The table lists densities of states near the Fermi level for 11 crystals that contain tantalum, calculated with PBE in FLEUR MaX-R8.1. Lattice parameters and atomic positions come from an earlier relaxation with PBEsol. Mean atomic mass: obtained from the formula, not computed.

| crystal | mean atomic mass (u) | DOS within 0.2 eV of the Fermi level (states/eV per atom) |
|---|---|---|
| TiTa (Pmm2) | 114.4 | 1.275 |
| Ta2In3 (P4/m) | 141.3 | 0.562 |
| HfTaSi (Ima2) | 129.2 | 0.525 |
| TaNbMoC2 (R3m) | 78.8 | 0.512 |
| HfTa3Si4 (Pm) | 104.2 | 0.495 |
| TaWMoN3 (R3) | 83.8 | 0.483 |
| TaWMoC3 (R3) | 82.8 | 0.441 |
| TaNb4C2N3 (P-6m2) | 61.9 | 0.423 |
| ZrTaNb2N4 (R-3m) | 64.3 | 0.393 |
| Zr2TaSbN4 (P-6m2) | 67.6 | 0.389 |
| TaAlRu2 (P4/mmm) | 102.5 | 0.226 |

Crystals with a higher mean atomic mass tend to have a higher density of states near the Fermi level. An exception is TaAlRu2: its mean atomic mass is higher than that of TaNbMoC2 (102.5 u against 78.8 u), but its density of states near the Fermi level is lower (0.226 states/eV per atom against 0.512 states/eV per atom). The density of states near the Fermi level is highest for TiTa (1.275 states/eV per atom) and lowest for TaAlRu2 (0.226 states/eV per atom). Whether each of these crystals can be synthesized is not established by these calculations, and some are known only as hypothetical structures.